Results for crystals that contain lead: density of states near the Fermi level, mean nearest-neighbour distance and formation energy

We calculated the density of states near the Fermi level, mean nearest-neighbour distance and formation energy of 14 crystals that contain lead with PBE, using the unnamed plane-wave code, and collect the values below.

| crystal | DOS within 0.2 eV of the Fermi level (states/eV per atom) | mean nearest-neighbour distance (Å) | formation energy (eV/atom) |
|---|---|---|---|
| Sc2CdPbO6 (P-6m2) | 0.11 | 2.121 | -1.942 |
| MgCuPb2O4 (P4/mmm) | 0.13 | 2.068 | -0.910 |
| NbSnPb2O6 (Pmm2) | 0.13 | 2.057 | -1.682 |
| Si3Ge2PbC2 (P3m1) | 0.18 | 2.169 | 0.217 |
| Ge2SnPb3C2 (P3m1) | 0.24 | 2.450 | 0.919 |
| GePb3C2 (I-4m2) | 0.25 | 2.435 | 1.144 |
| SiPb3Se (P3m1) | 0.36 | 2.883 | 0.026 |
| TlPt5Pb (P4/mmm) | 0.45 | 2.838 | 0.017 |
| Pd3GePb2 (R-3m) | 0.51 | 2.747 | -0.256 |
| Ru2SnPbO6 (P4/mmm) | 0.52 | 2.148 | -0.856 |
| PbBi (P4/mmm) | 0.53 | 3.533 | 0.041 |
| PbBi (C2/m) | 0.55 | 3.195 | 0.093 |
| La3Ga2TlPb3 (P3) | 0.67 | 3.024 | -0.449 |
| YScPb (I4/mmm) | 1.33 | 3.145 | -0.489 |

The table shows a tendency for the mean nearest-neighbour distance to rise along with the density of states near the Fermi level. An exception appears between Ru2SnPbO6 (density of states near the Fermi level 0.52 states/eV per atom, mean nearest-neighbour distance 2.148 Å) and Ge2SnPb3C2 (density of states near the Fermi level 0.24 states/eV per atom, mean nearest-neighbour distance 2.450 Å). The density of states near the Fermi level is higher for Ru2SnPbO6, but its mean nearest-neighbour distance is smaller. Of all entries, PbBi (P4/mmm) has the largest mean nearest-neighbour distance, 3.533 Å, and NbSnPb2O6 the smallest, 2.057 Å.